The table below lists the mean nearest-neighbour distance and formation energy of 17 crystals that contain magnesium. All values were calculated with PBE+D3 in CP2K.

```
crystal              mean nearest-neighbour distance (Å)  formation energy (eV/atom)
MgAl7 (P-6m2)                                       2.83                      0.0281
MgCuPI (P4/mmm)                                     2.74                     -0.0875
MgSiAs2 (I-42d)                                     2.44                     -0.3385
Mg2CdAs2 (P-4m2)                                    2.70                     -0.3803
MgZnTe2 (Cm)                                        2.69                     -0.6713
MgCdTe2 (I-42d)                                     2.81                     -0.6798
MgCd2Se3 (I-4m2)                                    2.62                     -0.8133
Mg4Te3Se (P-4m2)                                    2.73                     -0.9104
MgCdSe2 (I-42d)                                     2.60                     -0.9230
MgSiN2 (Pna2_1)                                     1.83                     -1.2714
CaMgCd2Cl8 (P2/m)                                   2.63                     -1.7049
MgZnO2 (Cmmm)                                       1.97                     -1.9958
CaMg3O4 (Pm-3m)                                     2.22                     -2.6618
MgO (rock salt)                                     2.11                     -2.7918
Ca3MgO4 (Pm-3m)                                     2.36                     -2.8661
Ba3CaMg2B3O9F3 (R3)                                 1.78                     -2.9879
CaMgF4 (Cmmm)                                       2.07                     -3.6630
```

The mean nearest-neighbour distance ranges from 1.78 Å for Ba3CaMg2B3O9F3 to 2.83 Å for MgAl7. The mean nearest-neighbour distance and the formation energy mostly move in the same direction. A crystal with a larger mean nearest-neighbour distance usually also has a higher formation energy.

Comparing Mg4Te3Se with MgSiAs2 shows an exception. The mean nearest-neighbour distance of Mg4Te3Se is larger (2.73 Å against 2.44 Å), while its formation energy is lower (-0.9104 eV/atom against -0.3385 eV/atom). In the comparison of Ca3MgO4 with MgSiN2, the tendency is broken as well. The mean nearest-neighbour distance is 2.36 Å for Ca3MgO4 and 1.83 Å for MgSiN2, so Ca3MgO4 has the larger mean nearest-neighbour distance. The formation energy of Ca3MgO4 is still lower, with -2.8661 eV/atom against -1.2714 eV/atom.